### Outward shift of the neighbours and maximum shift of a host atom across a set of silicon vacancies

The table below lists the calculated outward shift of the neighbours and maximum shift of a host atom of 14 silicon vacancies, obtained with PBEsol in GPAW.

\begin{tabular}{lrrrr}
\hline
crystal & crystal structure & defect & mean outward shift of neighbours (Å) & max. shift of a host atom (Å) \\
\hline
SiGe & P3m1 & Si vacancy (site 3 of 6), cell of 35 atoms & -0.56 & 1.931 \\
Si4Ge & R3m & Si vacancy (site 2 of 8), cell of 39 atoms & -0.53 & 1.543 \\
Si2GeC & Pmm2 & Si vacancy (next to 4 Ge), cell of 31 atoms & -0.43 & 0.564 \\
Si14GeSn & P-42m & Si vacancy (site 5 of 5), cell of 31 atoms & -0.43 & 0.450 \\
SiGe2 & I4\_1/amd & Si vacancy, cell of 29 atoms & -0.39 & 0.393 \\
Si7Ge3 & R3m & Si vacancy (site 7 of 7), cell of 29 atoms & -0.39 & 0.519 \\
Si5Sn & P3m1 & Si vacancy (site 2 of 5), cell of 23 atoms & -0.36 & 0.878 \\
Si5Ge3 & Amm2 & Si vacancy (site 1 of 4), cell of 31 atoms & -0.29 & 0.413 \\
Si3Ge2 & Imm2 & Si vacancy (site 5 of 6), cell of 29 atoms & -0.23 & 0.248 \\
Si3GeC2 & Pmm2 & Si vacancy (site 1 of 4), cell of 23 atoms & 0.02 & 1.887 \\
Si3C & P3m1 & Si vacancy (next to 1 C), cell of 35 atoms & 0.11 & 0.493 \\
SiGeO4 & Cmmm & Si vacancy, cell of 23 atoms & 0.12 & 0.182 \\
TaSiC2 & P6\_3mc & Si vacancy, cell of 31 atoms & 0.17 & 0.191 \\
SiC & P3m1 & Si vacancy (site 3 of 5), cell of 39 atoms & 0.26 & 0.324 \\
\hline
\end{tabular}

At one end of the range sits the Si vacancy in SiC, with an outward shift of the neighbours of 0.26 Å. At the other end is the Si vacancy in SiGe, with -0.56 Å. Broadly, crystals with a larger outward shift of the neighbours tend to have a smaller maximum shift of a host atom.

Still, there are departures from the trend, such as the Si vacancy in Si3GeC2 and the Si vacancy in Si14GeSn. Here the Si vacancy in Si3GeC2 has the larger outward shift of the neighbours, at 0.02 Å against -0.43 Å, while its maximum shift of a host atom is larger, at 1.887 Å against 0.450 Å. The Si vacancy in Si3C and the Si vacancy in SiGe2 also go against the tendency. With 0.11 Å, the Si vacancy in Si3C has the larger outward shift of the neighbours of the two (the Si vacancy in SiGe2: -0.39 Å), but its maximum shift of a host atom of 0.493 Å is larger than the 0.393 Å found for the Si vacancy in SiGe2. Taken as a group, the 5 crystals that contain carbon show a mean outward shift of the neighbours of 0.03 Å. For the remaining crystals the mean is -0.34 Å.